Calculated formation energy and density of states near the Fermi level for crystals that contain nickel

For 11 crystals that contain nickel, the formation energy and density of states near the Fermi level were calculated with r2SCAN in GPAW 26.7.0, and the results are collected below. The mean atomic mass listed here follows from the formula and is not an outcome of the calculations.

```
crystal      structure  mean atomic mass (u)  formation energy (eV/atom)  DOS within 0.2 eV of the Fermi level (states/eV per atom)
NiIr2             Immm                 147.7                     -0.0002                                                       1.06
TaNi3             Pmmn                  89.3                     -0.3302                                                       0.59
Ni2AgSn          F-43m                  86.0                      0.1731                                                       0.58
Mg2Co3Ni3C2       Pmmm                  42.6                     -0.0286                                                       0.52
NiTeSe            P3m1                  88.4                     -0.2763                                                       0.43
Al5Ni             C2/m                  32.3                     -0.1489                                                       0.36
HfNb2NiSi4          Pm                  66.9                     -0.5016                                                       0.34
Ni2Pt2SiGe3         Pm                  94.2                     -0.4319                                                       0.34
TiNiSiGe        Pmn2_1                  51.8                     -0.3856                                                       0.28
Ni2RuSi6         P-3m1                  43.0                     -0.3376                                                       0.24
NiPtSi2         Pmc2_1                  77.5                     -0.5624                                                       0.24
```

Crystals with a higher density of states near the Fermi level tend to have a higher formation energy as well. One exception is HfNb2NiSi4, which has a higher density of states near the Fermi level than Ni2RuSi6 (0.34 states/eV per atom against 0.24 states/eV per atom) but a lower formation energy (-0.5016 eV/atom against -0.3376 eV/atom).

TaNi3 and Mg2Co3Ni3C2 likewise break the trend: TaNi3 has the higher density of states near the Fermi level (0.59 states/eV per atom against 0.52 states/eV per atom), yet its formation energy of -0.3302 eV/atom is lower than the -0.0286 eV/atom found for Mg2Co3Ni3C2. A mean density of states near the Fermi level of 0.29 states/eV per atom belongs to the 5 crystals that contain silicon, and one of 0.59 states/eV per atom to all the others. For TaNi3 and Ni2AgSn, the densities of states near the Fermi level nearly agree at 0.59 states/eV per atom and 0.58 states/eV per atom, while the formation energies, -0.3302 eV/atom and 0.1731 eV/atom, are clearly apart.